Germanium-doped crystals: substitution energy and distance to the site's neighbours

The following table collects calculated values of the substitution energy and distance to the site's neighbours for 12 germanium-doped crystals. Each value was obtained with r2SCAN+D3(BJ)-ATM, as implemented in the unnamed plane-wave code.

```
crystal    crystal structure                                                             defect  substitution energy (eV)  mean distance to neighbours (Å)
CaO                rock salt                                         Ge-doped, cell of 54 atoms                    10.859                            2.643
PdPtSi2               P2_1/m  Ge-doped, −3% biaxial strain in the (010) plane, cell of 32 atoms                     0.405                            2.625
HgTe             zinc blende                                         Ge-doped, cell of 54 atoms                     1.782                            2.543
MgAlInSe4                I-4                                         Ge-doped, cell of 56 atoms                     2.838                            2.530
Al4Se3S                 P3m1                                         Ge-doped, cell of 32 atoms                     2.059                            2.500
Sc4C3                  I-43d                                         Ge-doped, cell of 28 atoms                     1.262                            2.498
ZnCu2SiS4             Pmn2_1                                         Ge-doped, cell of 32 atoms                     0.978                            2.236
CdSnO3                  Pnma                                         Ge-doped, cell of 40 atoms                     0.598                            1.939
GaInN2                    Cm                                         Ge-doped, cell of 36 atoms                     1.490                            1.914
SrBi2O6                P-31m                                         Ge-doped, cell of 27 atoms                    -0.759                            1.901
Nb2O5                   C2/c                                         Ge-doped, cell of 28 atoms                     6.468                            1.899
CdCN2                   R-3m                                         Ge-doped, cell of 64 atoms                     3.193                            1.671
```

The substitution energy ranges from -0.759 eV for Ge-doped SrBi2O6 to 10.859 eV for Ge-doped CaO. The distance to the site's neighbours and the substitution energy appear to vary independently of each other within this set. The distance to the site's neighbours hardly separates Ge-doped CaO (2.643 Å) from Ge-doped PdPtSi2 (2.625 Å). The substitution energy does, with 10.859 eV against 0.405 eV.

Only neutral defects are considered. The energies assume that atoms are exchanged with the pure elements.